# Band gap, electron affinity and ionisation energy of films that contain silicon

The table lists band gap, electron affinity and ionisation energy for 6 films that contain silicon, calculated with PBE0@PBE in GPAW. Relaxation of the structures was done earlier, with PBE.

| crystal | crystal structure | film | band gap (eV) | electron affinity (eV) | ionisation energy (eV) |
|---|---|---|---|---|---|
| SiGe5(100) | Imm2 | 4.0 Å, H-capped | 3.3 | 2.439 | 5.751 |
| ZrSiO4(110) | I4_1/amd | 4.7 Å | 6.6 | 2.820 | 9.433 |
| Si2CN4(100) | Aea2 | 11.1 Å | 5.9 | 1.967 | 7.833 |
| LaNbSi2O8(100) | I-4m2 | 10.4 Å | 5.0 | 3.500 | 8.497 |
| ZnSiN2(11-20) | P3m1 | 4.6 Å | 3.2 | 3.732 | 6.968 |
| HfSiO4(110) | F-43m | 8.7 Å | 3.2 | 4.304 | 7.537 |

The electron affinity of HfSiO4(110), 4.304 eV, is the largest in the table. That of Si2CN4(100), 1.967 eV, is the smallest. A larger band gap generally goes with a smaller electron affinity here, though not in every case. ZrSiO4(110) and SiGe5(100) go against this: ZrSiO4(110) has the larger band gap (6.6 eV against 3.3 eV) but the larger electron affinity (2.820 eV against 2.439 eV). Crystals that contain oxygen (3 of them) average 3.541 eV in electron affinity. The others average 2.713 eV.